**Electron affinity, band gap and ionisation energy: results for films with (10-10) faces**

The table below lists electron affinity, band gap and ionisation energy for 15 films with (10-10) faces, calculated with LDA in CP2K. All structures had been relaxed with r2SCAN before these calculations.

| crystal | crystal structure | film | electron affinity (eV) | band gap (eV) | ionisation energy (eV) |
|---|---|---|---|---|---|
| ZrSiC2(10-10) | P6_3mc | 8.5 Å | 3.22 | 0.21 | 3.44 |
| Ge3Sn(10-10) | P-3m1 | 10.8 Å, H-capped | 3.74 | 0.29 | 4.03 |
| Cs2ScCoBr6(10-10) | P-3m1 | 13.1 Å | 2.62 | 0.63 | 3.25 |
| Mg3Se2S(10-10) | P-3m1 | 6.6 Å | 3.73 | 0.65 | 4.38 |
| InSb(10-10) | wurtzite | 8.0 Å | 4.10 | 0.68 | 4.78 |
| AlGaInAs3(10-10) | P6_3mc | 7.1 Å | 4.07 | 0.93 | 5.00 |
| MgS(10-10) | P6_3mc | 3.5 Å | 3.78 | 1.00 | 4.78 |
| ZnTe(10-10) | P6_3mc | 7.4 Å | 3.89 | 1.46 | 5.35 |
| Al2GaB3N6(10-10) | P31m | 4.3 Å | 3.42 | 1.80 | 5.21 |
| MgTe(10-10) | wurtzite | 11.9 Å | 3.82 | 2.29 | 6.12 |
| SiC(10-10) | P6_3mc | 10.7 Å, H-capped | 2.32 | 2.61 | 4.94 |
| MgO(10-10) | wurtzite | 5.7 Å | 2.96 | 2.74 | 5.70 |
| Al5GaN6(10-10) | P31m | 14.1 Å | 3.00 | 3.03 | 6.03 |
| Cs2MgCdBr6(10-10) | P-3m1 | 13.1 Å | 2.82 | 3.20 | 6.03 |
| CsCaBr3(10-10) | P6_3/mmc | 6.7 Å | 2.10 | 4.30 | 6.40 |

Of all entries, CsCaBr3(10-10) shows the highest ionisation energy and Cs2ScCoBr6(10-10) the lowest: 6.40 eV against 3.25 eV. Crystals with a larger band gap mostly have a higher ionisation energy as well. The tendency does not hold for SiC(10-10) and ZnTe(10-10). With band gap values of 2.61 eV and 1.46 eV, the ionisation energy of SiC(10-10) is lower: 4.94 eV against 5.35 eV.